For 13 crystals that contain lithium, the table lists maximum zone-centre phonon frequency without LO shift and volume per atom as calculated at the PET-OMat-S level in UPET.

| crystal | max. phonon at Γ, no LO shift (cm⁻¹) | volume per atom (Å³) |
|---|---|---|
| LiZn (Fd-3m) | 391.0 | 14.58 |
| LiTiPbH6 (F-43m) | 1562.1 | 11.66 |
| LiBeBi (P4/nmm) | 437.4 | 19.03 |
| NaLi2LaSb2 (P-3m1) | 334.7 | 24.76 |
| Li2La2Si2Pb (Cmc2_1) | 430.0 | 23.36 |
| Na2LiH6 (P-62m) | 1943.5 | 10.01 |
| BaLi2 (P6/mmm) | 265.2 | 37.56 |
| Li2MgSiS4 (Pmn2_1) | 517.8 | 20.47 |
| Li2ScInI6 (Fm-3m) | 186.2 | 46.56 |
| LiAgB2C2 (P-3m1) | 1081.0 | 8.88 |
| LiAuPbN2 (P-4m2) | 412.2 | 15.60 |
| LiNbFeO4 (Imma) | 653.7 | 12.05 |
| Li2MnAlO4 (Pmn2_1) | 740.8 | 10.76 |

The volume per atom ranges from 8.88 Å³ for LiAgB2C2 to 46.56 Å³ for Li2ScInI6. I see a general tendency for the maximum zone-centre phonon frequency without LO shift to decrease as the volume per atom increases. The tendency does not hold for Li2MgSiS4 and LiZn. Although Li2MgSiS4 has the larger volume per atom, 20.47 Å³ compared with 14.58 Å³, its maximum zone-centre phonon frequency without LO shift of 517.8 cm⁻¹ is higher than the 391.0 cm⁻¹ of LiZn. Whether all of these crystals can be made is not something these calculations show. Some of them exist only on paper.